**Oxygen vacancies in crystals that contain oxygen and their maximum shift of a host atom, maximum gap near the Fermi level and outward shift of the neighbours**

This table covers 13 oxygen vacancies in crystals that contain oxygen. It gives their maximum shift of a host atom, maximum gap near the Fermi level and outward shift of the neighbours, calculated with r2SCAN. The program was VASP.

```
crystal    crystal structure                                                     defect  max. shift of a host atom (Å)  max. gap near the Fermi level (eV)  mean outward shift of neighbours (Å)
CsP2H5O8                 P-1                  O vacancy (site 8 of 8), cell of 31 atoms                           0.73                               6.661                                 -0.66
GeO2                   I-42d                                O vacancy, cell of 23 atoms                           0.45                               4.293                                 -0.27
SnO2                  P3_221                                O vacancy, cell of 26 atoms                           0.36                               2.481                                 -0.26
Si2N2O                Cmc2_1                                O vacancy, cell of 29 atoms                           0.25                               4.907                                 -0.24
LaScSi2O7                 C2                  O vacancy (site 2 of 4), cell of 32 atoms                           0.26                               4.159                                 -0.23
MgCO3                   R-3c                                O vacancy, cell of 39 atoms                           0.17                               3.831                                 -0.17
Si2GeSnO8               Cmm2  O vacancy (next to 1 Ge, 1 Si and 1 Sn), cell of 23 atoms                           0.39                               2.428                                 -0.09
MgZn3O4                Pm-3m                 O vacancy (next to 6 Zn), cell of 31 atoms                           0.08                               2.008                                 -0.08
Ba2TiSnO6              Fm-3m                                O vacancy, cell of 39 atoms                           0.31                               1.947                                 -0.04
Hf3SnO8                 Immm                  O vacancy (site 1 of 3), cell of 23 atoms                           0.66                               2.485                                 -0.04
HfGe2SnO8               Cmm2                  O vacancy (site 2 of 4), cell of 23 atoms                           0.54                               1.545                                 -0.04
LiNbO2              P6_3/mmc                                O vacancy, cell of 31 atoms                           0.07                               1.268                                  0.03
TaVO5                   Pnma                  O vacancy (site 1 of 4), cell of 27 atoms                           0.34                               1.534                                  0.32
```

The maximum gap near the Fermi level ranges from 1.268 eV for the O vacancy in LiNbO2 to 6.661 eV for the O vacancy in CsP2H5O8. As a rule, the maximum gap near the Fermi level is smaller where the outward shift of the neighbours is larger. The rule is not strict. An exception: the O vacancy in LaScSi2O7 has a larger outward shift of the neighbours than the O vacancy in SnO2 (-0.23 Å against -0.26 Å). Its maximum gap near the Fermi level is larger all the same (4.159 eV against 2.481 eV). For the 5 crystals that contain tin, the maximum gap near the Fermi level averages 2.177 eV. The remaining crystals average 3.583 eV.